The mean nearest-neighbour distance and net spin moment per atom of 10 crystals of space group P3m1 that contain copper fill the table below. None of these numbers is measured. GPAW computes them all with PBEsol.

<table>
<tr><th>crystal</th><th>mean nearest-neighbour distance (Å)</th><th>net moment per atom (μB)</th></tr>
<tr><td>MgZn2CuO4</td><td>1.9574</td><td>0.0</td></tr>
<tr><td>NiCuIr</td><td>2.5050</td><td>0.2</td></tr>
<tr><td>AlCoCu</td><td>2.4688</td><td>0.3</td></tr>
<tr><td>CoNiCu2</td><td>2.4559</td><td>0.5</td></tr>
<tr><td>Co3Cu4Pt</td><td>2.4890</td><td>0.6</td></tr>
<tr><td>CoCuRhIr</td><td>2.5648</td><td>0.7</td></tr>
<tr><td>CoNiCu</td><td>2.4400</td><td>0.7</td></tr>
<tr><td>CrCuTeSe</td><td>2.6303</td><td>0.8</td></tr>
<tr><td>CoCu</td><td>2.4375</td><td>0.8</td></tr>
<tr><td>Co5Ni2Cu</td><td>2.4343</td><td>1.2</td></tr>
</table>

In these crystals, the net spin moment per atom does not follow the mean nearest-neighbour distance in any clear way. The mean nearest-neighbour distance ranges from 1.9574 Å for MgZn2CuO4 up to 2.6303 Å for CrCuTeSe. With a mean nearest-neighbour distance of 2.4559 Å against 2.4343 Å, CoNiCu2 and Co5Ni2Cu look alike, yet their net spin moments per atom differ clearly: 0.5 μB for CoNiCu2, 1.2 μB for Co5Ni2Cu.